Here are mean nearest-neighbour distance and linear thermal expansion coefficient at 300 K of 8 crystals that contain sodium. Every number comes from an LDA calculation in VASP.

```
crystal              mean nearest-neighbour distance (Å)  linear thermal expansion at 300 K (×10⁻⁶/K)
NaInO2 (R-3m)                                     2.2401                                        13.05
NaRhO2 (R-3m)                                     2.1140                                        10.32
Na3Sb (Fm-3m)                                     3.1687                                        41.77
NaYS2 (R-3m)                                      2.7373                                        16.04
NaCoO2 (R-3m)                                     1.9981                                         9.26
Na5Li3Te4 (P-43m)                                 2.9554                                        25.06
NaYSe2 (R-3m)                                     2.8546                                        17.29
Na2S (antifluorite)                               2.7623                                        23.47
```

As a rule, linear thermal expansion coefficient at 300 K and mean nearest-neighbour distance go up together here: a larger linear thermal expansion coefficient at 300 K mostly comes with a larger mean nearest-neighbour distance. The tendency breaks for Na2S and NaYSe2. Although the linear thermal expansion coefficient at 300 K of Na2S (23.47 ×10⁻⁶/K) is larger than that of NaYSe2 (17.29 ×10⁻⁶/K), the mean nearest-neighbour distance of Na2S (2.7623 Å) is smaller than that of NaYSe2 (2.8546 Å).

Mean linear thermal expansion coefficient at 300 K: 10.88 ×10⁻⁶/K for the 3 crystals that contain oxygen, 24.73 ×10⁻⁶/K for the remaining ones. The linear thermal expansion coefficient at 300 K of Na3Sb is the largest in the set (41.77 ×10⁻⁶/K), and that of NaCoO2 is the smallest (9.26 ×10⁻⁶/K).